This entry covers 6 crystals of three elements. Their Poisson's ratio, minimum optical phonon frequency and effective electron mass come from PBE calculations run in VASP 6.6.1.

| crystal | Poisson's ratio | min. optical phonon at Γ (cm⁻¹) | electron mass (mₑ) |
|---|---|---|---|
| Sc5AlN6 (P31m) | 0.3121 | 208.6 | 0.480 |
| LiAlC (P6_3/mmc) | 0.2268 | -106.2 | 0.294 |
| LiZnP (half-Heusler) | 0.1841 | 223.2 | 0.322 |
| ZnSiN2 (P3m1) | 0.2679 | 164.1 | 0.212 |
| CsBaI3 (cubic perovskite) | 0.3263 | -26.0 | 0.386 |
| ZrGeO4 (I-4m2) | 0.3525 | 145.8 | 0.616 |

The highest Poisson's ratio belongs to ZrGeO4, and the lowest to LiZnP. As a rule, the Poisson's ratio and the effective electron mass go up together here, though not in every case. ZnSiN2 and LiZnP go against this: ZnSiN2 has a Poisson's ratio of 0.2679 and LiZnP one of 0.1841, but the effective electron mass is 0.212 mₑ for ZnSiN2 and 0.322 mₑ for LiZnP, so that of ZnSiN2 is smaller. Negative entries in the phonon table are how imaginary frequencies are written here. Where one appears, the structure is not stable as given.